Below are 12 crystals that contain oxygen with their minimum direct gaps. We computed them with WC, using FLEUR. Geometries were taken from an earlier relaxation with r2SCAN. The mean atomic mass is not a calculated result. It follows from the formula.

\begin{tabular}{lrrr}
\hline
crystal & structure & mean atomic mass (u) & minimum direct gap (eV) \\
\hline
SiO2 & Pa-3 & 20.03 & 4.5 \\
ZnO2 & Pa-3 & 32.46 & 2.4 \\
CdAl2O4 & spinel & 32.91 & 2.7 \\
BaSrTi2O6 & Cm & 41.67 & 2.3 \\
Cu2O & Pn-3m & 47.70 & 0.5 \\
LuAlO3 & Imma & 49.99 & 4.5 \\
BaSrZr2O6 & P4/mmm & 50.34 & 3.5 \\
Ti2SnPbO6 & P4/mmm & 51.76 & 1.3 \\
Ba2HfTiO6 & Fm-3m & 59.70 & 2.4 \\
Ba2ZrHfO6 & Fm-3m & 64.04 & 3.3 \\
Hf3SnO8 & Immm & 65.18 & 2.7 \\
LaLuO3 & P-6m2 & 72.38 & 2.1 \\
\hline
\end{tabular}

In this set, the mean atomic mass does not follow the minimum direct gap in any clear way.